**Table: volume per atom, band gap and density of crystals of four elements**

Calculated volume per atom, band gap and density for 8 crystals of four elements are tabulated here. Method: revPBE, program: GPAW. Unlike the other columns, the mean atomic mass needs no calculation: the formula fixes it.

```
crystal,structure,volume per atom (Å³),band gap (eV),density (g/cm³),mean atomic mass (u)
Ga5InAsP5,P3m1,22.955,0.65,4.179,57.77
ZrTaCN,P3m1,11.780,0.00,10.509,74.55
Al2GaAsP2,Imm2,22.242,1.59,3.242,43.43
MgPbTeSe,R3m,28.779,0.63,6.319,109.52
ZrHfSi2O8,I-4m2,11.339,4.65,5.539,37.82
Zr6AlSiC4,P-6m2,15.729,0.00,5.723,54.20
ScAlGaN3,I4mm,10.193,0.92,4.987,30.61
TaMoCN,P3m1,10.641,0.00,11.818,75.73
```

The mean band gap is 0.00 eV among the 3 crystals that contain carbon and 1.69 eV among the rest. Where the band gap is larger, the density is lower in most cases. The comparison between ZrHfSi2O8 and Ga5InAsP5 breaks the pattern. The band gap is 4.65 eV for ZrHfSi2O8 and 0.65 eV for Ga5InAsP5, but the density of ZrHfSi2O8, 5.539 g/cm³, is higher than the 4.179 g/cm³ found for Ga5InAsP5.